Crystals of space group Fm-3m: mean nearest-neighbour distance, band gap and elastic constant C12

We list 6 crystals of space group Fm-3m in the table below. Each row shows the mean nearest-neighbour distance, band gap and elastic constant C12 of one crystal. These values were computed with HSE06 in VASP.

| crystal | mean nearest-neighbour distance (Å) | band gap (eV) | C12 (GPa) |
|---|---|---|---|
| Ca2NbAlO6 | 2.050 | 4.61 | 117.03 |
| Sr2NbAlO6 | 2.087 | 4.61 | 120.55 |
| Cs2PtCl6 | 2.633 | 3.60 | 6.66 |
| Rb2PtCl6 | 2.602 | 3.46 | 7.99 |
| K2PtCl6 | 2.582 | 3.35 | 9.41 |
| Sr2LuFeO6 | 2.070 | 1.81 | 79.53 |

Among these crystals, the elastic constant C12 is highest for Sr2NbAlO6 (120.55 GPa). It is lowest for Cs2PtCl6 (6.66 GPa). Crystals with a higher elastic constant C12 mostly have a smaller mean nearest-neighbour distance. Sr2NbAlO6 and Ca2NbAlO6 form an exception. Sr2NbAlO6 has the higher elastic constant C12 of the two, with 120.55 GPa against 117.03 GPa. Its mean nearest-neighbour distance, however, is larger, with 2.087 Å against 2.050 Å. Going down the group in K2PtCl6 9.41 GPa, Rb2PtCl6 7.99 GPa, Cs2PtCl6 6.66 GPa, the elastic constant C12 decreases step by step. 3 crystals in the table contain chlorine. Their mean elastic constant C12 is 8.02 GPa. The mean for the other crystals is 105.70 GPa.